For this report, 7 crystals that contain phosphorus were studied. Their effective hole mass, minimum direct gap and effective electron mass, as calculated with revTPSS in VASP 6.6.1, are shown in the table. The crystal structures used here had been relaxed beforehand with a different method, PBE. The mean atomic mass is included for comparison. It is found from the formula rather than from the calculations.

```
crystal,hole mass (mₑ),mean atomic mass (u),minimum direct gap (eV),electron mass (mₑ)
Al2AsP (R3m),0.324,39.96,2.228,0.320
Al3As2P (P3m1),0.316,43.63,2.218,0.318
AlGa3P4 (R3m),0.280,45.01,1.762,0.395
AlGaBP3 (C222_1),0.317,33.41,1.455,0.331
GaBP2 (R3m),0.263,35.62,1.249,0.312
B3SbP2 (Cc),0.289,36.02,1.175,0.285
B3P2N (P3m1),0.355,18.06,0.509,0.408
```

Looking at the minimum direct gap, the two ends of the range are Al2AsP with 2.228 eV and B3P2N with 0.509 eV. The mean atomic mass and the minimum direct gap seem to follow each other: in most cases, a crystal with a higher mean atomic mass also has a larger minimum direct gap.

AlGa3P4 and Al2AsP go against this tendency. AlGa3P4 has the higher mean atomic mass of the two (45.01 u against 39.96 u), but its minimum direct gap (1.762 eV) is smaller than that of Al2AsP (2.228 eV). If the table is split, the 4 crystals that contain boron give a mean minimum direct gap of 1.097 eV, and the remaining crystals give 2.069 eV.